## Effective electron mass, effective hole mass and band gap of crystals of two elements: calculated values

For 10 crystals of two elements, the effective electron mass, effective hole mass and band gap were computed at the PBE level with CP2K 2026.2. The values are given in the table. All calculations used structures previously relaxed with PBEsol. The column for mean atomic mass followed from the composition alone and did not depend on the calculations.

| crystal | mean atomic mass (u) | electron mass (mₑ) | hole mass (mₑ) | band gap (eV) |
|---|---|---|---|---|
| GaAs (wurtzite) | 72 | 0.03 | 0.08 | 0.423 |
| CdSe (P6_3mc) | 96 | 0.06 | 0.16 | 0.588 |
| Sn3O4 (P4_2/mbc) | 60 | 0.30 | 1.04 | 1.365 |
| GaN (wurtzite) | 42 | 0.17 | 0.45 | 1.917 |
| CaSe (rock salt) | 60 | 0.37 | 0.38 | 1.943 |
| TiO2 (Pbca) | 27 | 1.52 | 1.47 | 2.311 |
| Al2S3 (R-3c) | 30 | 0.46 | 0.72 | 2.486 |
| MgO (R-3m) | 20 | 0.39 | 1.57 | 4.047 |
| NaBr (rock salt) | 51 | 0.31 | 0.98 | 4.186 |
| Si3N4 (P31c) | 20 | 0.70 | 1.43 | 4.752 |

A larger effective electron mass was, as a rule, accompanied by a lower mean atomic mass. Against this tendency, the effective electron mass of CaSe (0.37 mₑ) exceeded that of GaN (0.17 mₑ), while the mean atomic mass of CaSe, at 60 u, was higher than that of GaN, at 42 u.